### Table of electron affinity, ionisation energy, surface energy and minimum direct gap for films with (100) faces

Here we give the electron affinity, ionisation energy, surface energy and minimum direct gap of 11 films with (100) faces. The values come from PBEsol calculations in GPAW.

| crystal | crystal structure | film | electron affinity (eV) | ionisation energy (eV) | surface energy (J/m²) | minimum direct gap (eV) |
|---|---|---|---|---|---|---|
| TiO2(100) | I4_1/amd | 7.5 Å | 4.8 | 7.2 | 0.647 | 2.826 |
| BaSeS3(100) | P2_1/m | 16.3 Å | 3.7 | 4.8 | 0.318 | 1.065 |
| RbGeCl3(100) | P2_1/m | 16.4 Å | 2.2 | 5.8 | 0.116 | 3.679 |
| MgF2(100) | rutile | 11.6 Å | 3.0 | 9.5 | 0.746 | 6.622 |
| AlGaInAs3(100) | Imm2 | 8.2 Å | 4.1 | 5.0 | 0.664 | 1.124 |
| Te2Se(100) | C2 | 10.8 Å | 4.2 | 4.8 | 0.223 | 0.591 |
| Si3C(100) | Pmn2_1 | 10.0 Å | 4.4 | 4.9 | 1.262 | 0.702 |
| Ag2Se(100) | P2_12_12_1 | 4.5 Å | 4.2 | 5.5 | 0.345 | 1.245 |
| BaHCl(100) | P4/nmm | 6.5 Å | 1.3 | 4.4 | 0.511 | 3.466 |
| Cd3Te2Se(100) | Imm2 | 9.0 Å | 4.0 | 5.4 | 0.281 | 1.407 |
| YScO3(100) | C2/m | 5.8 Å | 2.0 | 5.7 | 0.813 | 3.782 |

The table shows a trend. When the minimum direct gap is larger, the ionisation energy is mostly higher too. AlGaInAs3(100) and BaHCl(100) are a counterexample. With 3.466 eV against 1.124 eV, BaHCl(100) has the larger minimum direct gap. But its ionisation energy is lower: 4.4 eV, against 5.0 eV for AlGaInAs3(100). A further case does not fit either. For YScO3(100) the minimum direct gap is 3.782 eV, and for TiO2(100) it is 2.826 eV. The minimum direct gap of YScO3(100) is therefore larger. Its ionisation energy, however, is lower: 5.7 eV for YScO3(100) and 7.2 eV for TiO2(100).